# Computed densities of states near the Fermi level for crystals that contain molybdenum

For this sheet I ran LDA+SOC calculations in VASP on 10 crystals that contain molybdenum. The table gives the resulting densities of states near the Fermi level. Before these calculations, I relaxed the crystal structures with r2SCAN. The mean atomic mass is not a result of my calculations. It follows directly from the formula.

```
crystal            DOS within 0.2 eV of the Fermi level (states/eV per atom)  mean atomic mass (u)
NbPt2Mo5 (P-4m2)                                                        1.11                 120.4
TaNb2Mo3 (P4/mmm)                                                       0.59                 109.1
Ti2TaMo3 (P4/mmm)                                                       1.50                  94.1
Al2RuMo5 (P-4m2)                                                        0.60                  79.3
VAl2Mo5 (P-4m2)                                                         0.36                  73.1
Ti3Cu5Mo2 (P3m1)                                                        0.99                  65.3
TaMo2SiC4 (P3m1)                                                        0.27                  56.1
HfMo2SiC4 (P3m1)                                                        0.23                  55.8
VMo2SiC4 (P3m1)                                                         0.43                  39.9
TiMo2SiC4 (P3m1)                                                        0.26                  39.5
```

The density of states near the Fermi level is highest for Ti2TaMo3, with 1.50 states/eV per atom, and lowest for HfMo2SiC4, with 0.23 states/eV per atom. Crystals with a higher density of states near the Fermi level mostly have a higher mean atomic mass as well. I note an exception in Ti3Cu5Mo2 and TaNb2Mo3: Ti3Cu5Mo2 has the higher density of states near the Fermi level (0.99 states/eV per atom, against 0.59 states/eV per atom for TaNb2Mo3), while its mean atomic mass of 65.3 u is lower than the 109.1 u of TaNb2Mo3. Comparing VMo2SiC4 with TaMo2SiC4 gives another exception: although VMo2SiC4 has the higher density of states near the Fermi level, 0.43 states/eV per atom against 0.27 states/eV per atom, its mean atomic mass (39.9 u) is lower than that of TaMo2SiC4 (56.1 u). The 4 crystals that contain carbon have a mean density of states near the Fermi level of 0.30 states/eV per atom. For the others the mean is 0.86 states/eV per atom.